We calculated the mean nearest-neighbour distance, maximum atomic spin moment and density for 10 crystals of three elements with PBEsol in VASP. The results are given in the table.

```
crystal                    mean nearest-neighbour distance (Å)  max. spin moment of an atom (μB)  density (g/cm³)
Ca3Mn2O7 (Cmc2_1)                                        1.987                              2.63            4.318
MgCrO3 (cubic perovskite)                                1.989                              1.29            4.165
NdGaO3 (R-3c)                                            2.038                              2.83            7.670
BaCoO2 (P3_121)                                          2.064                              2.38            5.934
Gd2TiN3 (Immm)                                           2.255                              6.75            8.737
FeCo2Ni (P3m1)                                           2.434                              2.27            9.159
Co3NiCu4 (C2)                                            2.455                              1.57            9.372
Co2RhRu (P2/m)                                           2.460                              1.70           10.738
Mn2ZnNi (P4/mmm)                                         2.500                              3.17            7.880
MnCo2Pd5 (Pm)                                            2.576                              3.63           10.806
```

Knowing the mean nearest-neighbour distance of a crystal in this set did not tell us much about its maximum atomic spin moment.